# Minimum optical phonon frequency, elastic constant C33 and shear modulus for crystals that contain antimony

Below are minimum optical phonon frequency, elastic constant C33 and shear modulus of 11 crystals that contain antimony, all computed with PET-MAD-S 1.6 in UPET 0.3.1.

```
crystal        structure  min. optical phonon at Γ (cm⁻¹)  C33 (GPa)  shear modulus (GPa)
Ga3InSb2N2           R3m                             32.2        149                 22.4
InBSb2               R3m                             50.9        136                 28.3
Al4In4Sb3AsP4        R3m                             41.4        112                 28.8
InBSb2             P-4m2                             72.0        108                 30.4
Al7Sb6As             R3m                             29.8        105                 28.1
In5Sb3PN             R3m                             21.1        104                 13.2
AlGaIn2Sb4          P3m1                             31.6         96                 24.0
Ga6InSb7             R3m                             24.3         96                 26.7
LiSbS3               R3c                            104.2         95                 27.2
Cd2SbI            P4/mmm                             14.7         82                 13.9
Li2Be2SbAs         P-6m2                             59.2         51                 29.0
```

The highest minimum optical phonon frequency belongs to LiSbS3 (104.2 cm⁻¹), the lowest to Cd2SbI (14.7 cm⁻¹). As minimum optical phonon frequency rises, shear modulus mostly rises too. LiSbS3 and Al4In4Sb3AsP4 break the pattern. The minimum optical phonon frequency of LiSbS3 is higher (104.2 cm⁻¹ against 41.4 cm⁻¹), but its shear modulus is lower (27.2 GPa against 28.8 GPa). The tendency also fails for Ga3InSb2N2 and Al7Sb6As. Although the minimum optical phonon frequency of Ga3InSb2N2 is higher (32.2 cm⁻¹ against 29.8 cm⁻¹), its shear modulus is lower (22.4 GPa against 28.1 GPa).